**Table of density and band gap for crystals that contain fluorine**

I computed the density and band gap of 13 crystals that contain fluorine at the AM05 level with ABINIT 10.8.3, and the table below summarizes the values.

```
crystal,structure,density (g/cm³),band gap (eV)
ScF3,ReO3 type,2.57,6.184
AlF3,ReO3 type,2.96,7.696
Al2GaF9,P-3m1,3.30,6.209
KBaF3,cubic perovskite,3.81,4.509
GaF3,ReO3 type,3.89,4.258
BaNaF3,cubic perovskite,4.77,6.124
SnF2,fluorite,5.25,3.262
BaLiF3,cubic perovskite,5.25,6.642
BaAgF3,cubic perovskite,5.44,0.218
RbHgF3,cubic perovskite,5.96,0.502
CdF2,fluorite,6.32,2.994
AgF,rock salt,7.06,0.000
PbF2,fluorite,7.81,4.405
```

- As a rule, though with some exceptions, I find a lower density for crystals whose band gap is larger.
- For PbF2 and BaAgF3, the trend is reversed: PbF2 has the larger band gap of the two (4.405 eV and 0.218 eV), but the density of PbF2 (7.81 g/cm³) is higher than that of BaAgF3 (5.44 g/cm³).
- The comparison of BaLiF3 with KBaF3 gives another exception. The band gap of BaLiF3, 6.642 eV, is larger than the 4.509 eV of KBaF3, whereas the density of BaLiF3, 5.25 g/cm³, is higher than the 3.81 g/cm³ of KBaF3.
- For ScF3 and BaNaF3 I obtain nearly equal band gaps (6.184 eV and 6.124 eV) but distinctly different densities, namely 2.57 g/cm³ and 4.77 g/cm³.
- I obtain the highest density for PbF2, with 7.81 g/cm³, and the lowest for ScF3, with 2.57 g/cm³.